Using PBEsol in CP2K, we calculated the density, minimum direct gap and volume per atom of 8 crystals of three elements, and the results are collected in the table below. Unlike the other columns, the mean atomic mass was not calculated but simply read off the chemical formula.

```
crystal         structure  density (g/cm³)  minimum direct gap (eV)  volume per atom (Å³)  mean atomic mass (u)
TiGeO4               Cmmm              5.0                     1.11                 10.14                  30.7
TaAlO4             I4_1md              7.3                     2.62                 10.31                  45.3
Y2MgO4             I4/mmm              5.3                     3.13                 11.93                  38.0
HfSi2N4            P2_1/m              5.6                     2.25                 12.27                  41.5
KNbO3    cubic perovskite              4.7                     2.12                 12.85                  36.0
HfSiC2                R3m              7.4                     1.22                 13.01                  57.6
ZnCdSe2              P3m1              5.4                     0.52                 25.67                  83.9
Sr5Se4O            I4/mmm              4.5                     1.81                 28.23                  77.0
```

As a loose trend, the volume per atom is larger in those crystals whose mean atomic mass is higher. One pair that breaks the pattern is TaAlO4 and KNbO3. Although TaAlO4 has a higher mean atomic mass (45.3 u, compared with 36.0 u for KNbO3), its volume per atom is smaller (10.31 Å³, compared with 12.85 Å³). Of all the crystals here, Sr5Se4O has the largest volume per atom, at 28.23 Å³, and TiGeO4 the smallest volume per atom, at 10.14 Å³.